### Calculated maximum zone-centre phonon frequency without LO shift and minimum optical phonon frequency of crystals of space group P3m1

Calculated maximum zone-centre phonon frequency without LO shift and minimum optical phonon frequency are given for 18 crystals of space group P3m1. The calculations used PBEsol and were run in GPAW. The mean atomic mass requires no calculation beyond the formula of each crystal.

| crystal | max. phonon at Γ, no LO shift (cm⁻¹) | mean atomic mass (u) | min. optical phonon at Γ (cm⁻¹) |
|---|---|---|---|
| HfTiSO | 405 | 69 | 168.8 |
| AlBN2 | 1143 | 16 | 153.5 |
| GeC | 783 | 42 | 101.3 |
| Si2GeC | 705 | 35 | 100.2 |
| TiAl2Rh | 344 | 51 | 93.2 |
| Al2AsP | 413 | 40 | 82.5 |
| TaSn2B | 458 | 107 | 73.4 |
| MgCdNF | 548 | 42 | 66.1 |
| MgHgS2 | 328 | 72 | 45.7 |
| CaZnTeSe | 236 | 78 | 35.9 |
| ZnCd2SeS2 | 302 | 72 | 35.6 |
| CuHgTeS | 309 | 106 | 35.2 |
| CdHg2S3 | 285 | 102 | 23.9 |
| Cd2HgTe2S | 245 | 119 | 21.7 |
| InAuTe2 | 171 | 142 | 21.1 |
| Cd3HgTe4 | 154 | 131 | 20.6 |
| CaZnHgS3 | 336 | 67 | 19.2 |
| LuCuBrN | 608 | 83 | −40.5 |

A higher minimum optical phonon frequency mostly goes with a lower mean atomic mass in this set. A counterexample is TaSn2B against CaZnHgS3: its minimum optical phonon frequency is higher (73.4 cm⁻¹ against 19.2 cm⁻¹), but its mean atomic mass of 107 u is higher than the 67 u of CaZnHgS3. HfTiSO has the highest minimum optical phonon frequency in this set (168.8 cm⁻¹). The lowest value is that of LuCuBrN (−40.5 cm⁻¹). In the table below, imaginary phonon frequencies are listed as negative numbers. Any such mode indicates that the structure as given is not stable.